# Mean nearest-neighbour distance and work function in a set of films that contain germanium

Using the unnamed code with r2SCAN, we calculated the mean nearest-neighbour distance and work function for 8 films that contain germanium. The table shows what came out.

| crystal | crystal structure | film | mean nearest-neighbour distance (Å) | work function (eV) |
|---|---|---|---|---|
| Si3Ge3Sn2C2(11-20) | R3m | 5.6 Å | 2.141 | 4.9 |
| W2SiGe(11-20) | P-6m2 | 7.8 Å | 2.494 | 4.6 |
| ZrPtGe2(100) | Pmn2_1 | 6.1 Å | 2.635 | 4.4 |
| GeSn(100) | – | 11 Å, Sn at the surface | 2.695 | 4.4 |
| YRh2Ge2(100) | I4/mmm | 6.1 Å | 2.536 | 4.2 |
| Th3ZrSi2Ge2(010) | – | 12 Å, Zr at the surface | 2.801 | 3.9 |
| BaAgAuGe2(100) | – | 9 Å, Au at the surface | 2.735 | 3.8 |
| ThGe2(001) | – | 10 Å, Th at the surface | 2.740 | 3.5 |

On the whole, the mean nearest-neighbour distance goes down as the work function goes up: where the work function is larger, the mean nearest-neighbour distance tends to be smaller. The tendency does not hold everywhere. Compare GeSn(100) and YRh2Ge2(100): the work function is 4.4 eV for GeSn(100) and 4.2 eV for YRh2Ge2(100), while the mean nearest-neighbour distance is 2.695 Å for GeSn(100) and 2.536 Å for YRh2Ge2(100), so the mean nearest-neighbour distance of GeSn(100) is larger. Of the crystals in the table, Si3Ge3Sn2C2(11-20) has the largest work function, at 4.9 eV, and ThGe2(001) has the smallest work function, at 3.5 eV. Averaged over the 3 crystals that contain silicon, the work function is 4.5 eV. For the rest it is 4.1 eV.